### Computed change in volume per atom and maximum gap near the Fermi level for a set of hafnium-doped crystals that contain oxygen

The table below lists the change in volume per atom and maximum gap near the Fermi level of 7 hafnium-doped crystals that contain oxygen. All values were calculated with r2SCAN in the unnamed code.

| crystal | crystal structure | defect | change in volume (%) | max. gap near the Fermi level (eV) |
|---|---|---|---|---|
| MgBi2O6 | P4_2/mnm | Hf-doped, cell of 36 atoms | -0.20 | 0.5 |
| ZrSiO4 | I4_1/amd | Hf-doped, cell of 48 atoms | -0.19 | 5.2 |
| BaZrO3 | I4/mcm | Hf-doped, cell of 40 atoms | -0.23 | 3.8 |
| WO3 | P4/nmm | Hf-doped, cell of 32 atoms | 2.34 | 1.6 |
| ZrO2 | I4_1/amd | Hf-doped, cell of 54 atoms | -0.14 | 4.5 |
| ScTaO4 | P2/c | Hf-doped, cell of 24 atoms | 1.66 | 4.5 |
| Sr3V2O8 | R-3m | Hf-doped, cell of 26 atoms | 3.79 | 3.6 |

Looking at the change in volume per atom column, Hf-doped Sr3V2O8 comes out on top with 3.79 % and Hf-doped BaZrO3 at the bottom with -0.23 %. For these crystals, the change in volume per atom does not follow the maximum gap near the Fermi level in any clear way. If only the 3 crystals that contain zirconium are considered, the mean change in volume per atom is -0.19 %. The remaining crystals give a mean of 1.90 %.